Calculated work function, mean nearest-neighbour distance and surface energy for films with (11-20) faces

Let's start with the table. It holds the work function, mean nearest-neighbour distance and surface energy of 9 films with (11-20) faces, all computed with PBEsol in GPAW.

```
crystal,crystal structure,film,work function (eV),mean nearest-neighbour distance (Å),surface energy (J/m²)
Ba2Ag2CS(11-20),P-6m2,4.3 Å,2.603,2.343,0.5
YB2(11-20),P6/mmm,8.2 Å,3.077,2.034,2.3
TiCu(11-20),WC type,7.9 Å,3.261,2.448,1.8
Ti(11-20),hcp,8.7 Å,3.270,2.736,2.1
RuMo(11-20),WC type,6.9 Å,4.224,2.582,3.0
TaP(11-20),WC type,8.2 Å,4.253,2.478,2.8
TaSi2C3(11-20),P3m1,5.6 Å,4.362,1.766,0.8
AlAgAu(11-20),R3m,4.4 Å,4.680,2.556,1.2
TiP(11-20),P6_3/mmc,3.5 Å,4.976,2.378,1.5
```

The work function and the mean nearest-neighbour distance seem unrelated for these crystals, at least in any way the table makes clear. The work function spans from 2.603 eV for Ba2Ag2CS(11-20) up to 4.976 eV for TiP(11-20).